Calculated substitution energy, change in volume per atom and distance to the site's neighbours across point defects in crystals that contain silicon

Covered here: 8 point defects in crystals that contain silicon, each with its substitution energy, change in volume per atom and distance to the site's neighbours as calculated by r2SCAN in the unnamed code.

| crystal | crystal structure | defect | substitution energy (eV) | change in volume (%) | mean distance to neighbours (Å) |
|---|---|---|---|---|---|
| TiTaSi4 | Amm2 | Zr-doped, cell of 30 atoms | 0.0 | 1.9 | 2.724 |
| Si2Ge7Sn | R3m | As-doped, cell of 30 atoms | 0.7 | 0.7 | 2.522 |
| Ti4Si3Ge | Fmmm | Ta-doped, cell of 32 atoms | 0.7 | 0.6 | 2.788 |
| WSi2 | P6_222 | Au-doped, cell of 27 atoms | 1.5 | 2.1 | 2.671 |
| BaCuSi2P3 | P2_1/m | Pb-doped, cell of 28 atoms | 1.6 | 3.8 | 2.634 |
| TaSi5C6 | P3m1 | P-doped, cell of 48 atoms | 1.7 | 2.4 | 2.154 |
| CdCuAgSiS4 | I-4 | Au-doped, cell of 32 atoms | 1.9 | −0.7 | 2.508 |
| SiC | P6_3mc | Ga-doped, cell of 32 atoms | 2.6 | 1.2 | 1.994 |

Sorting by distance to the site's neighbours shows a tendency: the larger the distance to the site's neighbours, the lower the substitution energy, with some departures. Consider Au-doped WSi2 and As-doped Si2Ge7Sn. Although the distance to the site's neighbours of Au-doped WSi2 is larger (2.671 Å against 2.522 Å), its substitution energy is higher: 1.5 eV against 0.7 eV. Values of substitution energy range from 0.0 eV for Zr-doped TiTaSi4 up to 2.6 eV for Ga-doped SiC. Neutral defects only, with energies for atoms exchanged with the pure elements.